The table lists the mean nearest-neighbour distance and Young's modulus of 14 crystals of space group P2_1/m that contain silicon, calculated with PET-OMat-S in UPET 0.3.1. The mean atomic masses were not computed but derived from the formulas.

```
crystal     mean atomic mass (u)  mean nearest-neighbour distance (Å)  Young's modulus (GPa)
Co3NiSi2                    48.6                                 2.31                 256.86
TiNbCo2Si2                  52.5                                 2.39                 256.57
TiVCo2Si2                   45.5                                 2.36                 251.96
ZrNbSi2                     60.1                                 2.56                 241.24
HfTiCo2Si2                  66.7                                 2.42                 238.95
Ti2CoNiSi2                  44.9                                 2.39                 223.10
ZrTiSi2                     48.8                                 2.55                 218.65
CoNi2IrSi4                  60.1                                 2.32                 191.52
HfNbSiGe                    93.0                                 2.59                 185.78
NiRuSiGe                    65.1                                 2.38                 182.37
CoPtSiGe                    88.7                                 2.37                 178.64
NiIrSiGe                    87.9                                 2.38                 177.05
PdPtSiGe                   100.6                                 2.47                 131.50
PdPt2Si                    131.2                                 2.48                  92.47
```

For most crystals, the higher the mean atomic mass, the lower the Young's modulus. TiNbCo2Si2 and Ti2CoNiSi2 go against this. TiNbCo2Si2 has the higher mean atomic mass (52.5 u against 44.9 u), yet its Young's modulus, 256.57 GPa, is higher than that of Ti2CoNiSi2, 223.10 GPa. ZrNbSi2 and ZrTiSi2 also run against the trend. The mean atomic mass of ZrNbSi2 is higher (60.1 u against 48.8 u), but the Young's modulus of ZrNbSi2, 241.24 GPa, is higher than the 218.65 GPa found for ZrTiSi2. Some of these crystals exist only on paper. Calculations like these cannot tell whether each of them can be made.